**Table of band gap and surface energy for films that contain beryllium**

The band gap and surface energy given here for 19 films that contain beryllium are results of PBEsol calculations carried out with VASP.

| crystal | crystal structure | film | band gap (eV) | surface energy (J/m²) |
|---|---|---|---|---|
| BeCd4Te3Se2(010) | Cm | 8.6 Å | 1.594 | 0.285 |
| ZnBe3Cd2Te3Se3(10-10) | P31m | 12.2 Å | 1.698 | 0.335 |
| ZnBe3Se2S2(11-20) | R3m | 3.6 Å | 3.618 | 0.359 |
| Zn2BeSeS2(11-20) | P3m1 | 7.5 Å | 2.647 | 0.386 |
| BeTe(110) | zinc blende | 6.0 Å | 1.046 | 0.547 |
| BeSe(110) | zinc blende | 9.1 Å | 2.039 | 0.625 |
| BeGeAs2(11-20) | R3m | 3.8 Å | 0.872 | 0.678 |
| LiBeAs(100) | P4/nmm | 14.9 Å | 1.171 | 0.691 |
| BeSiAs2(110) | I-42d | 3.8 Å | 1.183 | 0.816 |
| NaBeAs(11-20) | P6_3/mmc | 5.7 Å | 1.264 | 0.954 |
| BeSiP2(11-20) | R3m | 5.4 Å | 0.000 | 1.110 |
| BeAu(001) | P2_13 | 11.6 Å | 0.000 | 1.335 |
| Ti3Be2Ga(10-10) | P-3m1 | 7.3 Å | 0.000 | 2.193 |
| Be3Ni(100) | I4/mmm | 9.4 Å | 0.000 | 2.550 |
| BeNi(110) | CsCl type | 11.0 Å | 0.000 | 2.586 |
| MnBe2Co(110) | Heusler | 3.7 Å | 0.000 | 2.705 |
| HfBe2(11-20) | P6/mmm | 9.4 Å | 0.000 | 2.762 |
| VBe2(10-10) | P6_3/mmc | 7.5 Å | 0.000 | 3.015 |
| Ta2Be(101) | I4/mcm | 5.6 Å | 0.000 | 3.116 |

The surface energy ranges from 0.285 J/m² for BeCd4Te3Se2(010) to 3.116 J/m² for Ta2Be(101). Where the surface energy is higher, the band gap is usually smaller. Zn2BeSeS2(11-20) does not follow this tendency. Compared with BeCd4Te3Se2(010), it has the higher surface energy (0.386 J/m² against 0.285 J/m²), but the larger band gap (2.647 eV against 1.594 eV). For the 5 crystals that contain selenium, the surface energy averages 0.398 J/m². The remaining crystals average 1.790 J/m².